### Table of defect formation energy, outward shift of the neighbours and maximum shift of a host atom for point defects in crystals that contain aluminium

For 16 point defects in crystals that contain aluminium, the defect formation energy, outward shift of the neighbours and maximum shift of a host atom given below were calculated with MACE-MPA-0 using MACE.

\begin{tabular}{lrrrrr}
\hline
crystal & crystal structure & defect & defect formation energy (eV) & mean outward shift of neighbours (Å) & max. shift of a host atom (Å) \\
\hline
Al2Ga2AsP3 & Pmm2 & Ga-on-Al antisite, cell of 32 atoms & 0.36 & 0.006 & 0.019 \\
GaAlP2 & P-4m2 & P-on-Al antisite, cell of 32 atoms & 2.68 & -0.103 & 0.103 \\
Al3Ga2InN6 & P3m1 & Ga vacancy (site 1 of 2), cell of 35 atoms & 6.17 & 0.223 & 0.326 \\
AlGa2As2P & Imm2 & P-on-Ga antisite, cell of 30 atoms & 1.86 & -0.066 & 0.073 \\
Al2Ga6AsP7 & P3m1 & P-on-Ga antisite (site 2 of 6), cell of 48 atoms & 2.13 & -0.072 & 0.128 \\
AlGa2InO6 & R3 & In-on-Ga antisite (site 1 of 2), cell of 40 atoms & 1.28 & 0.118 & 0.157 \\
Al2RhRu & P4/mmm & Rh-on-Ru antisite, cell of 32 atoms & -0.86 & 0.022 & 0.022 \\
Al2CS & R-3m & S vacancy, cell of 27 atoms & 1.97 & 0.089 & 0.097 \\
AlInAs2 & Ima2 & Al-on-As antisite (next to 1 Al and 3 In), cell of 32 atoms & 1.93 & 0.009 & 0.134 \\
Al2Ru & I4/mmm & Al-on-Ru antisite, −0.5\% biaxial strain in the (001) plane, cell of 27 atoms & 4.14 & 0.020 & 0.051 \\
GaAlN2 & P3m1 & N vacancy (next to 4 Ga), cell of 31 atoms & 3.37 & -0.082 & 0.103 \\
Al2Pt & antifluorite & Al vacancy, cell of 23 atoms & 0.95 & 0.031 & 0.031 \\
InAlSb2 & P3m1 & Al-on-In antisite (site 1 of 3), cell of 36 atoms & -0.18 & -0.138 & 0.178 \\
Al3CoRu2 & Cmmm & Ru vacancy, cell of 23 atoms & 1.59 & -0.022 & 0.053 \\
Al2O3 & R3m & O vacancy (site 1 of 3), cell of 34 atoms & 6.12 & -0.167 & 0.167 \\
TiAl6W & P4/mmm & W-on-Ti antisite, cell of 32 atoms & 0.90 & -0.004 & 0.021 \\
\hline
\end{tabular}

The largest outward shift of the neighbours, 0.223 Å, belongs to the Ga vacancy in Al3Ga2InN6, the smallest, -0.167 Å, to the O vacancy in Al2O3. The table shows no clear relation between outward shift of the neighbours and maximum shift of a host atom. The energies refer to neutral defects and to the exchange of atoms with the pure elements.